We calculated the band gap and effective hole mass of 8 sheets that contain oxygen with rVV10 in the unnamed plane-wave code and list the results below.

```
crystal          form  band gap (eV)  hole mass (mₑ)
CrClO        2 layers           0.78           0.738
WMoO6    single layer           1.23           1.220
SnPb5O6      2 layers           1.49           2.367
PdN2O6   single layer           1.52           3.421
Tl2O         4 layers           0.74           2.798
Sn2O3    single layer           1.81           1.127
ZnPbO2   single layer           1.55           0.565
V2MoO8   single layer           1.25           6.596
```

Between the effective hole mass and the band gap of these crystals there is no clear connection. The effective hole mass ranges from 0.565 mₑ for ZnPbO2 to 6.596 mₑ for V2MoO8.